The 13 crystals of two elements in the table below were treated with r2SCAN+D3(BJ)-ATM in the unnamed plane-wave code, and their calculated band gap and electronic permittivity are listed. The crystal structures used in these calculations had previously been relaxed with r2SCAN. Mean atomic masses were computed from the chemical formulae and do not depend on the calculations.

| crystal | structure | band gap (eV) | electronic relative permittivity | mean atomic mass (u) |
|---|---|---|---|---|
| Sc2S3 | C2/m | 1.437 | 7.15 | 37.2 |
| GeSe2 | I-42d | 1.988 | 6.52 | 76.9 |
| ZrO2 | Pca2_1 | 4.396 | 5.04 | 41.1 |
| ZrO2 | P2_1/c | 4.150 | 4.86 | 41.1 |
| HfO2 | Pca2_1 | 4.943 | 4.70 | 70.2 |
| HfO2 | Pbcn | 5.293 | 4.38 | 70.2 |
| SnO2 | Pbcn | 2.070 | 4.21 | 50.2 |
| Y2O3 | P-3m1 | 4.687 | 4.11 | 45.2 |
| Ga2O3 | R-3c | 3.551 | 4.01 | 37.5 |
| Ga2O3 | C2/m | 3.022 | 3.77 | 37.5 |
| CaCl2 | Pnma | 5.686 | 3.17 | 37.0 |
| CaF2 | Pnma | 8.726 | 2.33 | 26.0 |
| SiO2 | C222_1 | 6.327 | 2.15 | 20.0 |

CaF2 shows the largest band gap (8.726 eV) and Sc2S3 the smallest (1.437 eV). In general, the electronic permittivity tends to be lower where the band gap is larger. This tendency is not without exceptions. HfO2 (Pca2_1) has a larger band gap than Ga2O3 (C2/m) (4.943 eV against 3.022 eV), yet its electronic permittivity is higher (4.70 against 3.77).